Fermi velocity, density of states near the Fermi level and elastic constant C13 of crystals of two elements from calculation

This table holds calculated values, not measured ones: the Fermi velocity, density of states near the Fermi level and elastic constant C13 of 6 crystals of two elements, obtained with HISS in the unnamed plane-wave code. The mean atomic mass is given by the formula and does not depend on the calculations.

```
crystal         mean atomic mass (u)  mean Fermi velocity (×10⁵ m/s)  DOS within 0.2 eV of the Fermi level (states/eV per atom)  C13 (GPa)
Y2C (R-3m)                     63.27                            1.96                                                        0.4       22.8
V2W (I4/mmm)                   95.24                            5.17                                                        0.9      243.6
Lu2C (R-3m)                   120.65                            2.04                                                        0.2       20.0
TaPd (P4/nmm)                 143.69                            6.48                                                        0.3      182.2
NbAu3 (P4/mmm)                170.95                            7.80                                                        0.4      148.8
Pt3Re (I4/mmm)                192.86                            7.44                                                        0.5      262.1
```

Of all the crystals here, Pt3Re has the highest elastic constant C13 (262.1 GPa), while Lu2C has the lowest (20.0 GPa). Crystals with a higher density of states near the Fermi level mostly have a higher elastic constant C13 as well. The tendency does not hold for Y2C and TaPd. The density of states near the Fermi level of Y2C is 0.4 states/eV per atom and that of TaPd is 0.3 states/eV per atom, but the elastic constant C13 of Y2C, 22.8 GPa, is lower than the 182.2 GPa of TaPd.